Calculated mean nearest-neighbour distance, density and band gap for crystals of space group R3m

Below are 14 crystals of space group R3m with their mean nearest-neighbour distance, density and band gap. All values were calculated in VASP at the HSE06 level.

| crystal | mean nearest-neighbour distance (Å) | density (g/cm³) | band gap (eV) |
|---|---|---|---|
| KNO3 | 1.5652 | 2.1 | 5.117 |
| CsNO3 | 1.6338 | 3.0 | 5.274 |
| ScBN2 | 1.7000 | 3.5 | 3.693 |
| Sc2ZnO4 | 2.0206 | 4.2 | 4.503 |
| CuSiPS | 2.1681 | 3.6 | 1.039 |
| GaCdAsSe | 2.5076 | 5.4 | 1.010 |
| Al3GaSb3P | 2.5160 | 4.2 | 1.028 |
| ZnAlSbSe | 2.5165 | 4.6 | 0.954 |
| AlHgSbSe | 2.5474 | 6.1 | 0.534 |
| AgBiS2 | 2.5786 | 5.7 | 2.154 |
| ZnHg2PbSe4 | 2.6417 | 6.8 | 0.874 |
| AgAsSe2 | 2.7367 | 6.5 | 0.474 |
| NaAsSe2 | 2.7775 | 4.6 | 1.040 |
| MgTe | 2.7961 | 3.7 | 3.283 |

There is a general tendency here for a higher density to go with a smaller band gap. Compare AgBiS2 with Al3GaSb3P: AgBiS2 has the higher density (5.7 g/cm³ against 4.2 g/cm³) but the larger band gap (2.154 eV against 1.028 eV). Range of density: from 2.1 g/cm³ for KNO3 up to 6.8 g/cm³ for ZnHg2PbSe4. Mean density: 2.9 g/cm³ for the 3 crystals that contain nitrogen, 5.0 g/cm³ for the rest.